Below are Debye temperature and maximum zone-centre phonon frequency without LO shift of 12 crystals that contain silver, calculated with PBE using the unnamed plane-wave code.

```
crystal	structure	elastic Debye temperature (K)	max. phonon at Γ, no LO shift (cm⁻¹)
LiAgH2	Pmn2_1	333	1228
AgPO3	Fd-3m	565	775
TiAg2MoO6	P4/mmm	505	728
AgBiO2	R-3m	203	521
MgAg2SiS4	Pmn2_1	259	506
Al2CuAg	P2/m	295	320
MgTiTlAg	F-43m	241	210
AgHgPd2	C2/m	208	182
CaLa2CdAg4	P4/mmm	157	167
Cu2AgSn	P4/mmm	213	165
AgPtSn2	P-3m1	180	161
InAg3	Cu3Au type	185	140
```

On the whole, maximum zone-centre phonon frequency without LO shift follows Debye temperature: where the Debye temperature is higher, the maximum zone-centre phonon frequency without LO shift tends to be higher. Compare MgTiTlAg with AgBiO2. MgTiTlAg has the higher Debye temperature, 241 K against 203 K, and still its maximum zone-centre phonon frequency without LO shift of 210 cm⁻¹ is lower than the 521 cm⁻¹ of AgBiO2. Averaged over the 3 crystals that contain oxygen, the maximum zone-centre phonon frequency without LO shift is 675 cm⁻¹. The remaining crystals average 342 cm⁻¹.

Calculations of this kind do not show whether all of these crystals can be made, and some exist only on paper.